Calculated minimum direct gaps of crystals that contain selenium

For 15 crystals that contain selenium, the table gives minimum direct gaps as calculated with HSE06 in VASP 6.6.1. Relaxation of the structures was done separately, with PBEsol. Unlike the other columns, the mean atomic mass comes from the formula alone.

```
crystal               mean atomic mass (u)  minimum direct gap (eV)
Sn6SeS5 (Amm2)                        79.3                    0.351
Cd5HgTeSe5 (P3m1)                    107.1                    0.596
HgCdSe2 (P-4m2)                      117.7                    0.681
Pb2SeS (P2/m)                        131.4                    0.712
Cd4Hg4SeS7 (Pm)                       97.2                    1.105
Cd2SeS (P-6m2)                        84.0                    1.175
BaTiSe3 (P3m1)                        84.4                    1.359
Cd3Te2Se (I-4m2)                     111.9                    1.446
Cd4TeSe3 (P-43m)                     101.8                    1.452
MgCdSe2 (R-3m)                        73.7                    1.707
ZnPb3Se4 (P3m1)                      125.4                    1.791
BeCd3TeSe3 (P3m1)                     88.8                    1.831
AlAgSeS (I2_12_12_1)                  61.5                    2.697
RbAuSe (Cmcm)                        120.5                    2.988
SrSe (rock salt)                      83.3                    3.678
```

SrSe has the largest minimum direct gap, 3.678 eV, and Sn6SeS5 the smallest, 0.351 eV. Here the minimum direct gap says little about the mean atomic mass. For the 3 crystals that contain mercury, the mean minimum direct gap is 0.794 eV. For the rest it is 1.766 eV.